## Density and volume per atom for a set of crystals of two elements

Listed here are density and volume per atom for 12 crystals of two elements. They were obtained from calculations with VASP at the RPBE level. Mean atomic masses follow from the formula of each crystal and are not results of the calculations. RPBE usually gives volumes slightly larger than measured, and hence densities slightly too low.

```
crystal               mean atomic mass (u)  density (g/cm³)  volume per atom (Å³)
PtRh (rock salt)                    149.00            14.06                  17.6
ScPt (CsCl type)                    120.02            10.77                  18.5
In2Au (antifluorite)                142.20             9.07                  26.0
PbO2 (rutile)                        79.73             8.64                  15.3
PbSe (CsCl type)                    143.09             8.44                  28.1
ZnSe (zinc blende)                   72.18             4.88                  24.6
ScAs (rock salt)                     59.94             4.68                  21.3
SiO2 (rutile)                        20.03             4.06                   8.2
ZnS (wurtzite)                       48.72             3.83                  21.1
Sc2C (antifluorite)                  33.97             3.66                  15.4
CaF2 (P4/mmm)                        26.02             2.90                  14.9
CaB4 (I4/mmm)                        16.66             2.42                  11.4
```

The highest density in the table belongs to PtRh (14.06 g/cm³), the lowest to CaB4 (2.42 g/cm³). There is a tendency for the mean atomic mass to be higher in crystals whose density is higher, with some exceptions. A counterexample is ScPt against PbSe: its density is higher (10.77 g/cm³ against 8.44 g/cm³), but its mean atomic mass of 120.02 u is lower than the 143.09 u of PbSe. PbSe has heavier atoms than ScPt and is still less dense. The larger volume per atom explains this: 28.1 Å³ against 18.5 Å³, with density equal to mean atomic mass divided by volume per atom.